The table below lists the band gap and elastic constant C12 of 6 crystals that contain gallium, calculated with PBEsol in CP2K 2026.2.

```
crystal             band gap (eV)  C12 (GPa)
SrGa2 (P6/mmm)              0.000       28.0
AlGaIn2Sb4 (P3m1)           0.000       31.9
GaSb (zinc blende)          0.000       34.8
GaB2PN2 (I-4m2)             0.775       36.6
GaBAsP (R3m)                0.586       47.4
YGaN2 (P-4m2)               0.289       68.9
```

A larger band gap mostly went together with a higher elastic constant C12. GaB2PN2 and YGaN2 went against this trend. GaB2PN2 had the larger band gap of the two (0.775 eV against 0.289 eV), yet its elastic constant C12 was lower: 36.6 GPa against 68.9 GPa.